Calculations with LDA in VASP 6.6.1 supply the effective hole mass and minimum direct gap of 7 crystals of two elements, which the following table sets side by side. A prior relaxation with PBE fixes the crystal structures used here. The mean atomic mass does not come from the calculations. It follows directly from the chemical formula.

```
crystal  structure  mean atomic mass (u)  hole mass (mₑ)  minimum direct gap (eV)
Ga2Te3          Cc                 104.4             0.2                    0.588
HfC         P6_3mc                  95.3             0.9                    0.679
Hf3N4        Fd-3m                  84.5             0.6                    0.942
SnC         P6_3mc                  65.4             0.2                    0.714
Zr3N4        Fd-3m                  47.1             0.6                    0.670
ZrO2          Pbcn                  41.1             2.4                    4.160
TiO2          Pbcn                  26.6             1.5                    2.541
```

Between Ga2Te3, at 0.588 eV, and ZrO2, at 4.160 eV, lie the minimum direct gaps of all the other crystals. Crystals with a larger minimum direct gap mostly have a larger effective hole mass as well. The trend does not hold for SnC and Zr3N4. The minimum direct gap of SnC (0.714 eV) exceeds that of Zr3N4 (0.670 eV), while the effective hole mass of SnC (0.2 mₑ) is smaller than the 0.6 mₑ of Zr3N4.